**Calculated formation energy, density and volume per atom across crystals of space group P3m1**

Calculations with PBEsol in GPAW supply the formation energy, density and volume per atom of 13 crystals of space group P3m1, which the following table sets side by side. The mean atomic mass is simple arithmetic on the formula, not an output of the calculations.

```json
[
  {"crystal": "Y3Al2InN6", "formation energy (eV/atom)": -1.1246, "mean atomic mass (u)": 43.3, "density (g/cm³)": 4.8, "volume per atom (Å³)": 14.9},
  {"crystal": "Mg4As2S", "formation energy (eV/atom)": -0.5608, "mean atomic mass (u)": 39.9, "density (g/cm³)": 2.5, "volume per atom (Å³)": 26.8},
  {"crystal": "Cd4Hg2Se5S", "formation energy (eV/atom)": -0.4593, "mean atomic mass (u)": 106.5, "density (g/cm³)": 6.4, "volume per atom (Å³)": 27.8},
  {"crystal": "CdPbS2", "formation energy (eV/atom)": -0.4470, "mean atomic mass (u)": 95.9, "density (g/cm³)": 5.5, "volume per atom (Å³)": 28.9},
  {"crystal": "Cd2Hg2TeS3", "formation energy (eV/atom)": -0.3473, "mean atomic mass (u)": 106.2, "density (g/cm³)": 6.5, "volume per atom (Å³)": 27.2},
  {"crystal": "Be2HgTe2S", "formation energy (eV/atom)": -0.3014, "mean atomic mass (u)": 84.3, "density (g/cm³)": 6.1, "volume per atom (Å³)": 23.0},
  {"crystal": "AlTlPt4P3I3", "formation energy (eV/atom)": -0.2812, "mean atomic mass (u)": 123.8, "density (g/cm³)": 9.6, "volume per atom (Å³)": 21.5},
  {"crystal": "Li2Al2P2IBr", "formation energy (eV/atom)": -0.1891, "mean atomic mass (u)": 42.1, "density (g/cm³)": 2.8, "volume per atom (Å³)": 25.1},
  {"crystal": "Al2Cu2Au3Sn2", "formation energy (eV/atom)": -0.1393, "mean atomic mass (u)": 112.2, "density (g/cm³)": 10.2, "volume per atom (Å³)": 18.2},
  {"crystal": "PtSi5SnC5", "formation energy (eV/atom)": 0.0246, "mean atomic mass (u)": 42.9, "density (g/cm³)": 5.8, "volume per atom (Å³)": 12.3},
  {"crystal": "TaSi2B", "formation energy (eV/atom)": 0.0458, "mean atomic mass (u)": 62.0, "density (g/cm³)": 7.6, "volume per atom (Å³)": 13.6},
  {"crystal": "Si9Ge2C", "formation energy (eV/atom)": 0.1937, "mean atomic mass (u)": 34.2, "density (g/cm³)": 3.0, "volume per atom (Å³)": 19.0},
  {"crystal": "Si5Ge6C", "formation energy (eV/atom)": 0.2423, "mean atomic mass (u)": 49.0, "density (g/cm³)": 4.1, "volume per atom (Å³)": 19.9}
]
```

- Between Mg4As2S, at 2.5 g/cm³, and Al2Cu2Au3Sn2, at 10.2 g/cm³, lie the densities of all the other crystals.
- Crystals with a higher density mostly have a higher mean atomic mass as well.
- With a density of 5.8 g/cm³, PtSi5SnC5 outranks Si5Ge6C at 4.1 g/cm³. Its mean atomic mass, however, comes out lower: 42.9 u for PtSi5SnC5 against 49.0 u for Si5Ge6C.
- Why is Si5Ge6C less dense than PtSi5SnC5 when its atoms are heavier? Its volume per atom of 19.9 Å³ exceeds the 12.3 Å³ of PtSi5SnC5, and since density is mean atomic mass divided by volume per atom, this accounts for it.
- Compare TaSi2B with Cd4Hg2Se5S and the rule fails again. The density is higher for TaSi2B, 7.6 g/cm³ rather than 6.4 g/cm³. The mean atomic mass, however, is lower for TaSi2B: 62.0 u, where Cd4Hg2Se5S has 106.5 u.
- Cd4Hg2Se5S has the heavier atoms, yet it is the less dense of the two. The reason is that its atoms take up more room, with a volume per atom of 27.8 Å³ against 13.6 Å³ for TaSi2B, and density is mean atomic mass divided by volume per atom.

Calculations like these say nothing about whether each crystal can be made, and some of the crystals are purely theoretical.